# Calculated defect formation energy and maximum shift of a host atom of point defects in crystals that contain selenium

For each of 17 point defects in crystals that contain selenium, the table gives defect formation energy and maximum shift of a host atom. The values come from calculations with MACE-MPA-0, carried out in MACE.

```
crystal      crystal structure                                                                   defect  defect formation energy (eV)  max. shift of a host atom (Å)
ZnIn2Se4                   I-4  O interstitial, −1% biaxial strain in the (001) plane, cell of 36 atoms                        -0.364                          0.592
MgSc2Se4                spinel                                        Mg interstitial, cell of 29 atoms                         0.184                          1.965
MoSeS                        –                                Se-on-S antisite, sheet, cell of 36 atoms                         0.260                          0.036
Nb4VSe8               P6_3/mmc                         V-on-Nb antisite (site 2 of 2), cell of 26 atoms                         0.819                          0.074
GaIn2Se4                     –                       Se vacancy (next to 1 Ga), sheet, cell of 27 atoms                         0.907                          1.336
Sn3Se4S2                     –                 Sn-on-Se antisite (site 2 of 2), sheet, cell of 27 atoms                         1.126                          0.735
Zn3Hg2Se3S2                R3m                      Hg vacancy (next to 3 S and 1 Se), cell of 29 atoms                         1.450                          0.334
MgZnSe2                   P3m1                                        Zn interstitial, cell of 37 atoms                         1.706                          0.153
La2Se2S                  P-6m2                                             Se vacancy, cell of 34 atoms                         1.816                          1.284
ZnCdSeS                   P3m1   Zn vacancy, −1.5% biaxial strain in the (0001) plane, cell of 35 atoms                         2.012                          0.159
BaGa4Se7                    Pc                               Ga vacancy (site 1 of 4), cell of 23 atoms                         2.574                          0.988
Zn2SeS                   P-4m2    Zn vacancy, −0.8% biaxial strain in the (001) plane, cell of 31 atoms                         2.625                          0.249
ZnCd3Te2Se2               P3m1              Cd-on-Se antisite (next to 3 Cd and 1 Zn), cell of 32 atoms                         2.714                          0.387
Cd6TeSe5                    Cm                               Se vacancy (site 5 of 5), cell of 23 atoms                         2.715                          1.453
Zn4TeSe3                 P-43m                                      Zn-on-Se antisite, cell of 32 atoms                         3.117                          0.443
PbSe                 rock salt                                      Se-on-Pb antisite, cell of 32 atoms                         3.838                          0.205
Nb5Se4                    I4/m                                        Nb interstitial, cell of 28 atoms                         3.867                          0.323
```

The largest maximum shift of a host atom in the table belongs to the Mg interstitial in MgSc2Se4 (1.965 Å), the smallest maximum shift of a host atom to the Se-on-S antisite in MoSeS (0.036 Å). Sorting the entries by maximum shift of a host atom does not bring the defect formation energy into any clear order. The 7 crystals that contain zinc have a mean maximum shift of a host atom of 0.331 Å, the remaining ones a mean of 0.840 Å.

The defects considered carry no charge. Atoms added or removed are exchanged with the pure elements.